We calculated the band gap and electron affinity of 9 films that contain oxygen with PBE. The calculations used CP2K 2026.2. The table gives the results. All geometries had been optimized with PBEsol before this work.

| crystal | crystal structure | film | band gap (eV) | electron affinity (eV) |
|---|---|---|---|---|
| ZrHfO4(010) | Pmmn | 7.2 Å | 3.62 | 2.4 |
| TaAlO4(010) | Pbcn | 16.9 Å | 3.28 | 3.7 |
| Li2TaNbO6(010) | Amm2 | 9.8 Å | 3.09 | 4.6 |
| Al2O3(001) | C2/m | 10.9 Å | 2.75 | 4.0 |
| AlInO3(100) | C2/m | 18.9 Å | 2.56 | 4.1 |
| Zn2SO(010) | Cm | 10.4 Å | 2.01 | 4.1 |
| TaNO(001) | P2_1/c | 5.1 Å | 2.00 | 4.8 |
| ScTaO4(100) | Cmmm | 6.7 Å | 1.39 | 5.6 |
| PbO2(100) | Pbcn | 5.1 Å | 0.49 | 7.1 |

The band gap ranges from 0.49 eV for PbO2(100) to 3.62 eV for ZrHfO4(010). Crystals with a larger electron affinity tend to have a smaller band gap. Li2TaNbO6(010) and AlInO3(100) go against this trend. The electron affinity of Li2TaNbO6(010) is larger (4.6 eV against 4.1 eV). Yet its band gap is larger: 3.09 eV against 2.56 eV.